Films that contain barium compared by mean nearest-neighbour distance and surface energy

Using Quantum ESPRESSO 7.5 and PBEsol, the mean nearest-neighbour distance and surface energy were calculated for 14 films that contain barium, as listed in the table below.

| crystal | crystal structure | film | mean nearest-neighbour distance (Å) | surface energy (J/m²) |
|---|---|---|---|---|
| Ba2CaB2O6(100) | C2/m | 12.6 Å | 1.72 | 0.868 |
| Ba2MgSO6(110) | Fm-3m | 5.5 Å | 1.92 | 1.038 |
| BaZnO2(10-10) | P3_121 | 6.8 Å | 2.05 | 0.882 |
| BaHfAg2O4(010) | C2/m | 6.8 Å | 2.06 | 0.411 |
| BaHfN2(11-20) | R3m | 7.3 Å | 2.12 | 0.856 |
| BaSrTiO4(100) | I4mm | 5.9 Å | 2.13 | 1.079 |
| Ba3GaN3(0001) | P6_3/m | 11.4 Å | 2.23 | 0.405 |
| Ba3In2O6(101) | I4/mmm | 12.4 Å | 2.24 | 0.695 |
| BaCa2F6(10-10) | P-3m1 | 10.5 Å | 2.29 | 0.515 |
| BaRu2P2(101) | I4/mmm | 3.8 Å | 2.47 | 1.584 |
| BaLiGaP2(100) | I-4m2 | 7.9 Å | 2.49 | 0.779 |
| BaRu2As2(101) | I4/mmm | 3.9 Å | 2.59 | 1.395 |
| BaSi2(11-20) | P6/mmm | 8.2 Å | 2.72 | 0.513 |
| BaSrPI(11-20) | R3m | 4.6 Å | 2.96 | 0.506 |

In this table, the surface energy and the mean nearest-neighbour distance show no clear relation.